The table lists the calculated bulk modulus and elastic constant C13 of 9 crystals of four elements, obtained with r2SCAN in VASP.

| crystal | structure | bulk modulus (GPa) | C13 (GPa) |
|---|---|---|---|
| AlBSbN | P3m1 | 122.4 | 38.5 |
| In2BAsP2 | P3m1 | 73.4 | 45.6 |
| In2CdSnAs4 | I-42m | 56.4 | 44.8 |
| AlInBiP | P3m1 | 54.0 | 25.7 |
| AlSiCN | P3m1 | 217.6 | 79.6 |
| Al3GaBiAs3 | R3m | 64.1 | 30.7 |
| Al3CuAs2Se2 | P-4m2 | 74.4 | 56.9 |
| MgHg2Te2S | P3m1 | 43.1 | 29.9 |
| Mg2AlCuTe4 | I-42m | 45.1 | 37.5 |

AlSiCN has the highest bulk modulus in the table (217.6 GPa), and MgHg2Te2S has the lowest bulk modulus (43.1 GPa). In general, the bulk modulus is higher for crystals whose elastic constant C13 is higher. In2BAsP2 runs against this tendency: its elastic constant C13 is higher than that of AlBSbN (45.6 GPa vs. 38.5 GPa), but its bulk modulus is lower (73.4 GPa vs. 122.4 GPa).